Crystals of space group Cmmm: calculated mean nearest-neighbour distance, bulk modulus, minimum optical phonon frequency and Young's modulus

We calculate the mean nearest-neighbour distance, bulk modulus, minimum optical phonon frequency and Young's modulus of 12 crystals of space group Cmmm with MACE-MPA-0 in MACE 0.3.16, and the table below gives the results.

| crystal | mean nearest-neighbour distance (Å) | bulk modulus (GPa) | min. optical phonon at Γ (cm⁻¹) | Young's modulus (GPa) |
|---|---|---|---|---|
| LiTa2AgS6 | 2.509 | 79 | −169.04 | 52.3 |
| Ni3PdSi8 | 2.370 | 148 | 32.16 | 90.8 |
| NbIr2RuO8 | 1.998 | 238 | 47.05 | 175.8 |
| BiAsO4 | 1.947 | 160 | 49.35 | 166.4 |
| TiTaSi2 | 2.584 | 165 | 51.53 | 171.1 |
| Ba2Cu3O5 | 2.103 | 90 | 55.21 | 118.1 |
| Ni3IrSi8 | 2.364 | 163 | 56.29 | 116.2 |
| Zn4Ni3Ag | 2.555 | 120 | 73.27 | 100.8 |
| Ta5MoC6 | 2.210 | 384 | 77.79 | 533.7 |
| Fe7Pt | 2.507 | 200 | 106.23 | 209.9 |
| WSiGe | 2.631 | 229 | 115.87 | 393.9 |
| Mn4AlGaB4 | 2.007 | 211 | 123.59 | 319.1 |

We find no clear link between bulk modulus and mean nearest-neighbour distance here. The mean nearest-neighbour distance is largest for WSiGe, at 2.631 Å, and smallest for BiAsO4, at 1.947 Å. BiAsO4 and Ni3IrSi8 have nearly the same bulk modulus (160 GPa and 163 GPa), but clearly different values of mean nearest-neighbour distance: 1.947 Å and 2.364 Å. The table reports each imaginary frequency with a minus sign, so any negative entry signals that the structure is unstable in this form.